The table gives the band gaps calculated for 16 crystals that contain oxygen. The calculations were performed with VASP at the G0W0@PBE level. The atomic positions and cell parameters had been optimized with PBE before these calculations were performed. No calculation is involved in the mean atomic mass, which is fixed by the formula of each compound. The synthesizability of these crystals cannot be inferred from calculations of this kind, and a number of them exist only on paper.

<table>
<tr><th>crystal</th><th>structure</th><th>band gap (eV)</th><th>mean atomic mass (u)</th></tr>
<tr><td>ScAlIn2O6</td><td>P-6m2</td><td>3.5</td><td>39.8</td></tr>
<tr><td>LiBiO2</td><td>R-3m</td><td>1.8</td><td>62.0</td></tr>
<tr><td>MoGePbO6</td><td>P312</td><td>2.1</td><td>52.4</td></tr>
<tr><td>Ca2TiSnO6</td><td>Pmm2</td><td>4.3</td><td>34.3</td></tr>
<tr><td>Sc2GaInO6</td><td>P-6m2</td><td>3.5</td><td>37.0</td></tr>
<tr><td>NaCNO</td><td>R3m</td><td>7.6</td><td>16.3</td></tr>
<tr><td>ZrTiSi2N4O2</td><td>P1</td><td>4.5</td><td>28.3</td></tr>
<tr><td>GeSnO4</td><td>P-42_1m</td><td>2.0</td><td>42.6</td></tr>
<tr><td>MgCdSn2O6</td><td>R3</td><td>2.9</td><td>47.0</td></tr>
<tr><td>ZnCdSiGeO6</td><td>R3</td><td>3.8</td><td>37.4</td></tr>
<tr><td>LiTaNbAgO6</td><td>C2</td><td>4.1</td><td>48.5</td></tr>
<tr><td>Si2SnO6</td><td>C2</td><td>5.9</td><td>30.1</td></tr>
<tr><td>Zr2HfSnO8</td><td>P-42m</td><td>5.2</td><td>50.6</td></tr>
<tr><td>AlInO3</td><td>Cc</td><td>4.1</td><td>38.0</td></tr>
<tr><td>ZrTiO4</td><td>Pc</td><td>4.5</td><td>33.8</td></tr>
<tr><td>NaBe2BO3F2</td><td>R32</td><td>8.8</td><td>15.3</td></tr>
</table>

In most cases, the band gap is smaller where the mean atomic mass is higher. A deviation is observed for Zr2HfSnO8 compared with Sc2GaInO6. Its mean atomic mass is higher (50.6 u against 37.0 u), but its band gap (5.2 eV) is larger than that of Sc2GaInO6 (3.5 eV).

Of all entries, NaBe2BO3F2 shows the largest band gap (8.8 eV) and LiBiO2 the smallest (1.8 eV). The mean band gap amounts to 2.6 eV for the 3 crystals that contain germanium and to 4.7 eV for the others.